**Calculated distance to the site's neighbours, change in volume per atom and density of states near the Fermi level of point defects in crystals that contain nitrogen**

Below are 9 point defects in crystals that contain nitrogen. The distance to the site's neighbours, change in volume per atom and density of states near the Fermi level in the table come from PBEsol calculations run in the unnamed plane-wave code.

| crystal | crystal structure | defect | mean distance to neighbours (Å) | change in volume (%) | DOS within 0.4 eV of the Fermi level (states/eV per atom) |
|---|---|---|---|---|---|
| Ti2N | I4_1/amd | 12.5% V | 1.99 | -1.96 | 0.5 |
| ZrMoN2 | P-6m2 | 8.33% W | 2.10 | 0.00 | 0.4 |
| WN | WC type | 5.56% B | 2.19 | 0.48 | 0.5 |
| B7P2N5 | R3m | 16.7% Te | 2.21 | 1.94 | 0.1 |
| Hf4InN3 | P6_3/mmc | C-doped, cell of 48 atoms | 2.23 | 0.31 | 0.2 |
| HfTi4N5 | R-3m | 5% O | 2.23 | 0.10 | 0.4 |
| WMoN2 | P3m1 | Cl-doped, cell of 32 atoms | 2.32 | 2.84 | 0.4 |
| TiN | rock salt | Ba-doped, cell of 54 atoms | 2.39 | 4.00 | 0.4 |
| Zr2HfTiN4 | P2/m | 6.25% S | 2.41 | 3.11 | 0.4 |

The distance to the site's neighbours ranges from 1.99 Å for Ti2N with 12.5% V up to 2.41 Å for Zr2HfTiN4 with 6.25% S. There is a tendency for the distance to the site's neighbours to be larger where the change in volume per atom is larger. WN with 5.56% B and HfTi4N5 with 5% O go against this: the change in volume per atom of WN with 5.56% B is larger (0.48 % against 0.10 %), yet its distance to the site's neighbours is smaller (2.19 Å against 2.23 Å).